This table holds the minimum direct gap and isotopically pure lattice thermal conductivity at 300 K of 6 crystals of space group R-3c. All values were computed in GPAW 26.7.0 at the PBEsol level.

<table>
<tr><th>crystal</th><th>minimum direct gap (eV)</th><th>lattice thermal conductivity at 300 K, single isotopes (W/(m K))</th></tr>
<tr><td>AlF3</td><td>7.71</td><td>16.50</td></tr>
<tr><td>AlBO3</td><td>5.91</td><td>42.23</td></tr>
<tr><td>MgCO3</td><td>5.61</td><td>16.06</td></tr>
<tr><td>LuBO3</td><td>5.38</td><td>7.63</td></tr>
<tr><td>CaCO3</td><td>5.15</td><td>2.92</td></tr>
<tr><td>ZnCO3</td><td>4.59</td><td>5.31</td></tr>
</table>

The minimum direct gap is largest for AlF3 (7.71 eV) and smallest for ZnCO3 (4.59 eV). On the whole, the isotopically pure lattice thermal conductivity at 300 K rises with the minimum direct gap: where the minimum direct gap is larger, the isotopically pure lattice thermal conductivity at 300 K tends to be higher too.

Compare AlF3 and AlBO3: the minimum direct gap is 7.71 eV for AlF3 and 5.91 eV for AlBO3, while the isotopically pure lattice thermal conductivity at 300 K is 16.50 W/(m K) and 42.23 W/(m K). So here the larger minimum direct gap goes with the lower isotopically pure lattice thermal conductivity at 300 K. The mean minimum direct gap is 5.12 eV for the 3 crystals that contain carbon and 6.33 eV for those that do not.